Calculations with rVV10 in the unnamed code gave the maximum shift of a host atom and defect formation energy of 11 fluorine interstitials, which are listed here.

| crystal | crystal structure | defect | max. shift of a host atom (Å) | defect formation energy (eV) |
|---|---|---|---|---|
| GaGe2SbTe5 | P3m1 | F interstitial, cell of 37 atoms | 1.0 | -2.5 |
| Zr3Te2Se4 | P3m1 | F interstitial, cell of 37 atoms | 0.5 | -2.4 |
| ReMo3TeS7 | P3m1 | F interstitial, cell of 37 atoms | 0.2 | -2.3 |
| Zr2TiSe4S2 | P3m1 | F interstitial, cell of 37 atoms | 0.4 | -2.1 |
| Ge2BiSbTe5 | R3m | F interstitial, cell of 37 atoms | 1.1 | -2.1 |
| W2Mo2Te5Se2S | Cm | F interstitial, cell of 25 atoms | 0.1 | -1.7 |
| W2Mo2TeSe7 | Cm | F interstitial, cell of 25 atoms | 0.3 | -0.7 |
| WMoSe4 | P-6m2 | F interstitial, cell of 25 atoms | 0.4 | -0.2 |
| WMo3Te4Se4 | Imm2 | F interstitial, cell of 25 atoms | 0.6 | -0.1 |
| C | P6_3/mmc | F interstitial, cell of 37 atoms | 0.2 | 0.5 |
| PdF5 | C2/c | F interstitial, cell of 37 atoms | 1.3 | 1.9 |

Within this set, the maximum shift of a host atom does not follow the defect formation energy in any clear way. The mean defect formation energy is -1.7 eV among the 7 crystals that contain tellurium and 0.0 eV among the others. At 1.9 eV, the defect formation energy of the F interstitial in PdF5 is the highest in the set. That of the F interstitial in GaGe2SbTe5, -2.5 eV, is the lowest.

The defects considered are neutral. Their energies are given relative to the pure elements as the source and sink of atoms.